Data set of band gaps for crystals of space group P4/mmm

The band gaps given here for 8 crystals of space group P4/mmm were obtained by calculation, using rSCAN as implemented in VASP. The calculations use structures that had first been relaxed with PBEsol. The mean atomic mass depends only on the formula and is listed for reference, not as a calculated result.

| crystal | mean atomic mass (u) | band gap (eV) |
|---|---|---|
| KLaSn2O6 | 51.1 | 2.218 |
| ZrTiGe2O6 | 38.0 | 1.370 |
| Ag4Cl3F | 69.6 | 1.134 |
| ScInN2 | 46.9 | 1.120 |
| Ba2SnPbO6 | 69.7 | 0.000 |
| AlCuAg2 | 76.6 | 0.000 |
| CoNiGe4 | 68.0 | 0.000 |
| CoPd3 | 94.5 | 0.000 |

Looking at the band gap and the mean atomic mass side by side, one tends to fall as the other rises. Compare KLaSn2O6 with ZrTiGe2O6. Although KLaSn2O6 has the larger band gap (2.218 eV, against 1.370 eV for ZrTiGe2O6), its mean atomic mass of 51.1 u is higher than the 38.0 u of ZrTiGe2O6. The band gap hardly separates Ag4Cl3F (1.134 eV) from ScInN2 (1.120 eV), whereas the mean atomic mass does: 69.6 u for Ag4Cl3F and 46.9 u for ScInN2. Averaged over the 3 crystals that contain oxygen, the band gap is 1.196 eV. For the remaining crystals the mean is 0.451 eV.